The table below lists the electron affinity and effective hole mass of 14 sheets that contain tin, calculated with r2SCAN+rVV10 in VASP.

```json
[
  {"crystal": "SnS2", "form": "5 layers", "electron affinity (eV)": 5.2, "hole mass (mₑ)": 2.693},
  {"crystal": "NbSn2BiO6", "form": "single layer", "electron affinity (eV)": 2.8, "hole mass (mₑ)": 2.397},
  {"crystal": "GeSnS3", "form": "single layer", "electron affinity (eV)": 3.6, "hole mass (mₑ)": 1.802},
  {"crystal": "HfSnO3", "form": "single layer", "electron affinity (eV)": 1.9, "hole mass (mₑ)": 1.646},
  {"crystal": "MgSnP2S6", "form": "single layer", "electron affinity (eV)": 3.7, "hole mass (mₑ)": 0.829},
  {"crystal": "SnPS3", "form": "3 layers", "electron affinity (eV)": 4.1, "hole mass (mₑ)": 0.557},
  {"crystal": "SnSb2Te4", "form": "2 layers", "electron affinity (eV)": 4.2, "hole mass (mₑ)": 0.527},
  {"crystal": "PtSnSe2S2", "form": "single layer", "electron affinity (eV)": 4.8, "hole mass (mₑ)": 0.513},
  {"crystal": "SnSe2", "form": "4 layers", "electron affinity (eV)": 5.3, "hole mass (mₑ)": 0.387},
  {"crystal": "GeSnSb4Te8", "form": "single layer", "electron affinity (eV)": 4.2, "hole mass (mₑ)": 0.377},
  {"crystal": "PtSnSe4", "form": "3 layers", "electron affinity (eV)": 5.0, "hole mass (mₑ)": 0.366},
  {"crystal": "SnBiSbTe4", "form": "2 layers", "electron affinity (eV)": 4.3, "hole mass (mₑ)": 0.295},
  {"crystal": "SnSe", "form": "single layer", "electron affinity (eV)": 3.3, "hole mass (mₑ)": 0.190},
  {"crystal": "Sn2SeS", "form": "single layer", "electron affinity (eV)": 3.2, "hole mass (mₑ)": 0.151}
]
```

Within this set, knowing the electron affinity of a crystal says little about its effective hole mass. The electron affinity ranges from 1.9 eV for HfSnO3 to 5.3 eV for SnSe2.